The table lists the lattice parameter c, formation energy and elastic constant C11 of 6 crystals of space group P4/mmm. All values were calculated with optB88-vdW in CP2K 2026.2.

| crystal | c (Å) | formation energy (eV/atom) | C11 (GPa) |
|---|---|---|---|
| HfTiC2 | 4.4984 | -1.0354 | 475.5 |
| NbMo3 | 6.4197 | -0.0784 | 425.3 |
| TiTaC2 | 4.4028 | -0.9679 | 567.5 |
| SnPbTeS | 6.2843 | -0.4196 | 75.8 |
| HfTaC2 | 4.5336 | -1.0063 | 553.2 |
| TaVC2 | 4.3347 | -0.6425 | 596.5 |

In the table, the elastic constant C11 ranges from 75.8 GPa for SnPbTeS to 596.5 GPa for TaVC2. So TaVC2 has the highest elastic constant C11 and SnPbTeS the lowest elastic constant C11. Crystals with a larger lattice parameter c mostly have a lower elastic constant C11. This is a trend, not a strict rule. The trend does not hold for NbMo3 and SnPbTeS. NbMo3 has a lattice parameter c of 6.4197 Å and SnPbTeS one of 6.2843 Å. Still, the elastic constant C11 of NbMo3 is higher: 425.3 GPa against 75.8 GPa. Of the crystals in the table, 3 contain tantalum. On average, their elastic constant C11 is 572.4 GPa. For the remaining ones it is 325.5 GPa.